For 11 films with (010) faces, the mean nearest-neighbour distance and surface energy were computed with UPET 0.3.1 using PET-OMat-S. The values are collected in the table below.

```json
[
  {"crystal": "Ge2N2O(010)", "crystal structure": "Cmc2_1", "film": "5.8 Å", "mean nearest-neighbour distance (Å)": 1.77, "surface energy (J/m²)": 1.5},
  {"crystal": "Nb2Cu3O8(010)", "crystal structure": "P-1", "film": "14.4 Å", "mean nearest-neighbour distance (Å)": 1.89, "surface energy (J/m²)": 1.8},
  {"crystal": "ScOF(010)", "crystal structure": "P2_1/c", "film": "7.7 Å", "mean nearest-neighbour distance (Å)": 2.01, "surface energy (J/m²)": 1.8},
  {"crystal": "HfO2(010)", "crystal structure": "P2_1/c", "film": "10.4 Å", "mean nearest-neighbour distance (Å)": 2.04, "surface energy (J/m²)": 2.4},
  {"crystal": "Ti5VC6(010)", "crystal structure": "C2/m", "film": "13.6 Å", "mean nearest-neighbour distance (Å)": 2.09, "surface energy (J/m²)": 3.3},
  {"crystal": "Sr2CN2Cl2(010)", "crystal structure": "C2/m", "film": "10.6 Å", "mean nearest-neighbour distance (Å)": 2.10, "surface energy (J/m²)": 0.4},
  {"crystal": "VCoSi(010)", "crystal structure": "Pnma", "film": "3.5 Å", "mean nearest-neighbour distance (Å)": 2.23, "surface energy (J/m²)": 2.5},
  {"crystal": "NiPdGe2(010)", "crystal structure": "Pmc2_1", "film": "18.0 Å", "mean nearest-neighbour distance (Å)": 2.43, "surface energy (J/m²)": 1.3},
  {"crystal": "Ga(010)", "crystal structure": "Cmce", "film": "7.6 Å", "mean nearest-neighbour distance (Å)": 2.66, "surface energy (J/m²)": 0.7},
  {"crystal": "Nb2Mo3(010)", "crystal structure": "C2/m", "film": "13.5 Å", "mean nearest-neighbour distance (Å)": 2.70, "surface energy (J/m²)": 2.6},
  {"crystal": "TiTa(010)", "crystal structure": "Cmmm", "film": "6.9 Å", "mean nearest-neighbour distance (Å)": 2.76, "surface energy (J/m²)": 1.8}
]
```

Across these crystals, mean nearest-neighbour distance and surface energy appear to vary independently of one another. At the upper end of the mean nearest-neighbour distance values stands TiTa(010) with 2.76 Å. The lower end is held by Ge2N2O(010), with 1.77 Å.